The density, electronic permittivity, band gap and volume per atom of crystals that contain oxygen

For 6 crystals that contain oxygen, the density, electronic permittivity, band gap and volume per atom were calculated with RPBE using the unnamed plane-wave code, and the results are collected in the following table.

| crystal | density (g/cm³) | electronic relative permittivity | band gap (eV) | volume per atom (Å³) |
|---|---|---|---|---|
| ZrO2 (Pca2_1) | 5.733 | 5.42 | 3.9 | 11.897 |
| BaTiO3 (R3m) | 5.528 | 5.17 | 2.9 | 14.009 |
| ZrO2 (P4_2/mnm) | 5.116 | 5.06 | 3.6 | 13.331 |
| ZrO2 (I4_1/amd) | 4.594 | 4.42 | 3.9 | 14.846 |
| LiAlO2 (R-3m) | 3.211 | 3.10 | 6.0 | 8.523 |
| CaSO4 (F-43m) | 1.418 | 1.83 | 4.8 | 26.575 |

In this table, electronic permittivity and density put the crystals in exactly the same order. The 3 crystals that contain zirconium have a mean electronic permittivity of 4.97, the others one of 3.37.